Band gap, electron affinity and ionisation energy for a set of films with (100) faces that contain tellurium

For 18 films with (100) faces that contain tellurium, the table gives band gap, electron affinity and ionisation energy as calculated with HSE06 in VASP. These calculations use structures previously relaxed with PBEsol.

| crystal | crystal structure | film | band gap (eV) | electron affinity (eV) | ionisation energy (eV) |
|---|---|---|---|---|---|
| Zn5TeSeS3(100) | Imm2 | 3.9 Å | 2.8 | 2.8 | 5.6 |
| Mg5TeS4(100) | I-4m2 | 6.2 Å | 2.7 | 2.8 | 5.5 |
| Mg3TeSeS(100) | Imm2 | 6.4 Å | 3.0 | 3.0 | 6.0 |
| BaAl2Te4(100) | I422 | 8.5 Å | 2.9 | 3.1 | 6.0 |
| SnPb2TeSe2(100) | Imm2 | 4.4 Å | 1.6 | 3.3 | 4.8 |
| MgZnHg3Te5(100) | Imm2 | 9.1 Å | 1.7 | 3.8 | 5.6 |
| Sc2GeTe3Se(100) | Imm2 | 8.6 Å | 1.0 | 3.8 | 4.8 |
| Sc2GeTe4(100) | I-4m2 | 14.6 Å | 1.1 | 3.9 | 5.0 |
| BaTe3(100) | P-42_1m | 7.9 Å | 1.7 | 4.0 | 5.7 |
| Cd2Hg3Te4Se(100) | Imm2 | 9.1 Å | 1.6 | 4.0 | 5.6 |
| ZrGeTe(100) | P4/nmm | 11.6 Å | 0.2 | 4.1 | 4.3 |
| LiSbTe2(100) | P-42_1m | 7.3 Å | 1.3 | 4.1 | 5.4 |
| TaBiTe4(100) | Pmn2_1 | 7.7 Å | 1.0 | 4.2 | 5.2 |
| In2Te5(100) | I4/m | 12.0 Å | 1.7 | 4.2 | 5.9 |
| HgTe(100) | zinc blende | 11.5 Å | 1.0 | 4.2 | 5.2 |
| Te5Se(100) | C2 | 11.8 Å | 1.1 | 4.4 | 5.4 |
| In2TeS(100) | Pmn2_1 | 8.4 Å | 1.4 | 4.4 | 5.8 |
| Hg5TeSe4(100) | I-4m2 | 8.8 Å | 1.2 | 4.4 | 5.6 |

The band gap ranges from 0.2 eV for ZrGeTe(100) to 3.0 eV for Mg3TeSeS(100). As a rule, where the ionisation energy is higher, the band gap is larger too. One exception is In2TeS(100). Its ionisation energy is higher than that of Mg5TeS4(100), 5.8 eV against 5.5 eV, but its band gap is smaller, 1.4 eV against 2.7 eV. Likewise, Te5Se(100) combines a higher ionisation energy than SnPb2TeSe2(100) (5.4 eV against 4.8 eV) with a smaller band gap (1.1 eV against 1.6 eV). Averaged over the 4 crystals that contain sulfur, the band gap is 2.5 eV, against 1.4 eV for the others.